Crystals of two elements: band gaps

I ran B3LYP calculations in PySCF for 17 crystals of two elements, and the table collects the resulting band gaps. The structures themselves come from an earlier relaxation with PBEsol. Unlike the other values, the mean atomic mass comes straight from the chemical formula.

| crystal | band gap (eV) | mean atomic mass (u) |
|---|---|---|
| Si5Ge3 (Pmm2) | 1.578 | 45 |
| CsBr (CsCl type) | 6.176 | 106 |
| GeTe (R3m) | 1.127 | 100 |
| ScN (P6_3/mmc) | 1.892 | 29 |
| TlBr (CsCl type) | 2.794 | 142 |
| Si5Sn3 (P-43m) | 1.662 | 62 |
| SnO2 (rutile) | 2.877 | 50 |
| CdAs2 (I4_122) | 1.361 | 87 |
| HfO2 (P4_2/mnm) | 5.936 | 70 |
| GaSb (zinc blende) | 0.990 | 96 |
| ZrO2 (P4_2/mnm) | 5.476 | 41 |
| SnO2 (P4_2/mnm) | 2.851 | 50 |
| CaC2 (I4/mmm) | 3.080 | 21 |
| Cs2Te (P6_3/mmc) | 3.156 | 131 |
| Cs2S (P6_3/mmc) | 3.895 | 99 |
| TiO2 (P4_2/mnm) | 3.594 | 27 |
| SiSn (P3m1) | 1.638 | 73 |

CsBr has the largest band gap here (6.176 eV), while GaSb sits at the other end with 0.990 eV. The band gap tells me little about the mean atomic mass here. The two do not seem to be related in any clear way. Here only one element changes, going down a group, and the band gap climbs at each step: TiO2 3.594 eV, ZrO2 5.476 eV, HfO2 5.936 eV. The 3 crystals that contain caesium have a mean band gap of 4.409 eV, the others one of 2.633 eV.